The following data cover 12 arsenic interstitials in crystals that contain phosphorus. For each crystal they give the maximum shift of a host atom and defect formation energy, calculated with PET-OMat-S in UPET 0.3.1.

| crystal | crystal structure | defect | max. shift of a host atom (Å) | defect formation energy (eV) |
|---|---|---|---|---|
| In6SbAs2P3 | Cm | As interstitial, cell of 25 atoms | 0.86 | 2.426 |
| In2AsP | P-4m2 | As interstitial, cell of 33 atoms | 1.17 | 2.436 |
| Al4SbAs2P | Pm | As interstitial, cell of 33 atoms | 0.87 | 2.465 |
| AlInAsP | R3m | As interstitial, −1.5% biaxial strain in the (0001) plane, cell of 29 atoms | 1.21 | 2.578 |
| In3AsP2 | Pmm2 | As interstitial, cell of 25 atoms | 1.37 | 2.631 |
| Ga3As2P | P3m1 | As interstitial, cell of 37 atoms | 1.42 | 3.130 |
| Al2AsP | R3m | As interstitial, cell of 53 atoms | 1.09 | 3.157 |
| AlGa3As3P | Amm2 | As interstitial, cell of 33 atoms | 1.33 | 3.173 |
| Al4As3P | P-43m | As interstitial, cell of 65 atoms | 0.86 | 3.248 |
| Ga2AsP | P3m1 | As interstitial, cell of 37 atoms | 0.92 | 3.273 |
| Al3B3AsP5 | Pmm2 | As interstitial, cell of 25 atoms | 1.57 | 3.309 |
| Al4AsP3 | R3m | As interstitial, cell of 49 atoms | 0.87 | 3.385 |

Knowing the defect formation energy of a crystal in this table says little about its maximum shift of a host atom.

Only neutral defects are treated. The reference for the exchanged atoms is the pure elements.